**Crystals that contain lithium: c/a ratio and band gap**

The table lists 10 crystals that contain lithium with their c/a ratio and band gap. We calculate all values with PBEsol in the unnamed code.

| crystal | structure | c/a | band gap (eV) |
|---|---|---|---|
| LiFeAs | P4/nmm | 1.62 | 0.00 |
| LiCoO2 | P6_3mc | 3.35 | 1.00 |
| LiNbO3 | R3c | 2.69 | 3.51 |
| LiTaO3 | R3c | 2.68 | 3.80 |
| Li3N | P6/mmm | 1.07 | 1.09 |
| Li2O2 | P6_3/mmc | 2.42 | 2.20 |
| LiOsO3 | R3c | 2.63 | 0.00 |
| LiNbO2 | P6_3/mmc | 3.59 | 1.66 |
| Li2NiO2 | P-3m1 | 1.62 | 3.35 |
| LiTaO3 | P4/mbm | 0.73 | 2.41 |

In this table the band gap and the c/a ratio show no clear relation.